### Crystals that contain aluminium: mean nearest-neighbour distance and longitudinal speed of sound

For 9 crystals that contain aluminium, the mean nearest-neighbour distance and longitudinal speed of sound were calculated with PBE using VASP. The results are given in the table. The mean atomic mass in the table is determined by the composition alone and is not an output of the calculations.

```
crystal               mean atomic mass (u)  mean nearest-neighbour distance (Å)  longitudinal speed of sound (km/s)
Al2PN (Pmc2_1)                        24.7                                 2.04                                 8.8
LuScAl2O6 (P-3m1)                     37.0                                 1.93                                 7.6
AlWCN (P3m1)                          59.2                                 1.97                                 6.2
ZrAlB4 (Pmmm)                         26.9                                 1.99                                 9.1
AlGaInAs3 (P3m1)                      72.7                                 2.52                                 4.6
Al8AsP7 (Cm)                          31.7                                 2.39                                 7.6
AlBSb2 (R3m)                          70.3                                 2.41                                 4.9
Sc4AlN5 (C2/m)                        27.7                                 2.19                                 9.8
AlGaAsP (I2_12_12_1)                  50.7                                 2.42                                 5.9
```

A higher longitudinal speed of sound is mostly accompanied by a lower mean atomic mass in this table. An exception is Sc4AlN5: its longitudinal speed of sound is higher than that of Al2PN (9.8 km/s against 8.8 km/s), yet its mean atomic mass is higher (27.7 u against 24.7 u).